## Values of outward shift of the neighbours and maximum shift of a host atom for point defects in crystals that contain chromium

For each of 7 point defects in crystals that contain chromium, the table gives the outward shift of the neighbours and maximum shift of a host atom as calculated with rVV10 in the unnamed code.

| crystal | crystal structure | defect | mean outward shift of neighbours (Å) | max. shift of a host atom (Å) |
|---|---|---|---|---|
| Cr2SiGeTe6 | R3 | Cr vacancy (site 2 of 2), cell of 29 atoms | 0.1 | 0.12 |
| CrPS4 | C2/m | P-on-Cr antisite, cell of 36 atoms | 0.1 | 0.12 |
| CrSBr | Pmmn | S vacancy, cell of 35 atoms | 0.1 | 0.15 |
| CrCl3 | R-3 | Cl vacancy, cell of 31 atoms | 0.2 | 0.18 |
| CrSiTe3 | R-3 | Si-on-Te antisite, cell of 30 atoms | -0.1 | 0.24 |
| Cr2FeAuTe6 | R3 | Cr vacancy (7-fold site), cell of 29 atoms | -0.1 | 1.13 |
| CrO3 | Ama2 | O vacancy (site 2 of 3), cell of 31 atoms | 1.1 | 1.13 |

No trend linking outward shift of the neighbours to maximum shift of a host atom is evident in the data.